For 9 crystals that contain aluminium, the table reports the refractive index, minimum optical phonon frequency and effective hole mass. All entries come from LDA calculations that we run in VASP.

```
crystal    structure  long-wavelength refractive index  min. optical phonon at Γ (cm⁻¹)  hole mass (mₑ)
Al4GaAs5        Imm2                               3.2                               68           0.206
AlAs        wurtzite                               3.1                               68           0.288
Al3AsP2        I-4m2                               2.9                              103           0.306
ScAlInN3        P3m1                               2.8                              135           0.705
LaYAl2O6         R32                               2.1                              -91           0.982
La2YAlO6         R-3                               2.2                               75           1.388
NbAlO4          Cmmm                               2.3                               58           1.601
TaAlSi2O8      I-4m2                               2.0                               48           1.862
AlCuO2          R-3m                               2.4                              156           2.225
```

AlCuO2 has the largest effective hole mass in the table (2.225 mₑ), and Al4GaAs5 has the smallest effective hole mass (0.206 mₑ). A larger effective hole mass mostly goes with a lower refractive index in this set. The trend does not hold for AlCuO2 and LaYAl2O6. Although the effective hole mass of AlCuO2 is larger (2.225 mₑ against 0.982 mₑ), its refractive index is higher (2.4 against 2.1). We split the table into the 5 crystals that contain oxygen and the others. Their mean effective hole mass is 1.612 mₑ and 0.376 mₑ, respectively.

The table reports imaginary frequencies with a minus sign. A structure with such a frequency is not stable in the form we consider.